Calculated minimum direct gap and mean nearest-neighbour distance for single layers that contain sulfur

What follows is a table of 6 single layers that contain sulfur with their minimum direct gap and mean nearest-neighbour distance. None of the values is measured. All were calculated at the LAK level using VASP.

<table>
<tr><th>crystal</th><th>minimum direct gap (eV)</th><th>mean nearest-neighbour distance (Å)</th></tr>
<tr><td>HfSeS</td><td>2.205</td><td>2.6023</td></tr>
<tr><td>Sn2SeS3</td><td>1.830</td><td>2.6067</td></tr>
<tr><td>ZrSeS</td><td>1.764</td><td>2.6326</td></tr>
<tr><td>SnSeS</td><td>2.006</td><td>2.6489</td></tr>
<tr><td>InGe2SbS5</td><td>1.246</td><td>2.6900</td></tr>
<tr><td>InSbTe2S</td><td>0.898</td><td>2.8959</td></tr>
</table>

There is an inverse tendency here: a larger minimum direct gap usually comes with a smaller mean nearest-neighbour distance. The tendency does not always hold. For SnSeS the minimum direct gap is 2.006 eV, for Sn2SeS3 it is 1.830 eV. The mean nearest-neighbour distance of SnSeS is 2.6489 Å, which is larger than the 2.6067 Å of Sn2SeS3. The largest minimum direct gap in the table belongs to HfSeS, at 2.205 eV, and the smallest to InSbTe2S, at 0.898 eV.